This table covers 15 crystals of three elements. For each, it gives the volume per atom and density. We calculated them with AM05 in SIESTA 5.4.2.

| crystal | volume per atom (Å³) | density (g/cm³) |
|---|---|---|
| ZrHf3O8 (Amm2) | 10.997 | 9.5 |
| GaInN2 (C2/m) | 11.219 | 7.9 |
| Ni2CuSn (Heusler) | 12.878 | 9.7 |
| ZnCdF4 (Cmmm) | 13.238 | 5.3 |
| Ni2Pt4Si3 (Amm2) | 13.359 | 13.6 |
| Ti2NiMo (Heusler) | 14.027 | 7.4 |
| GeSn2N4 (P2_1/m) | 15.518 | 5.6 |
| Y2Hf2O7 (C2/m) | 16.036 | 6.1 |
| CaCu2Ge2 (I4/mmm) | 16.948 | 6.1 |
| SrPd2Ge2 (I4/mmm) | 19.635 | 7.5 |
| LiAlSn (half-Heusler) | 21.982 | 3.8 |
| Ga3SbP2 (P3m1) | 23.277 | 4.7 |
| Na2BrCl (P4/mmm) | 25.332 | 2.6 |
| Cd4Te3Se (Pmm2) | 32.663 | 5.8 |
| K8SeS3 (Pm-3m) | 35.026 | 1.9 |

The volume per atom is largest for K8SeS3, at 35.026 Å³. It is smallest for ZrHf3O8, at 10.997 Å³. Crystals with a higher density mostly have a smaller volume per atom. SrPd2Ge2 and ZnCdF4 break the pattern. The density is 7.5 g/cm³ for SrPd2Ge2 and 5.3 g/cm³ for ZnCdF4. The volume per atom is 19.635 Å³ for SrPd2Ge2 and 13.238 Å³ for ZnCdF4, so that of SrPd2Ge2 is larger. The atoms of SrPd2Ge2 take up more room than those of ZnCdF4. They are also heavier on average, 89 u against 42 u. This is why SrPd2Ge2 is still the denser crystal. The mean volume per atom is 13.421 Å³ for the 3 crystals that contain nickel. It is 20.156 Å³ for the remaining ones.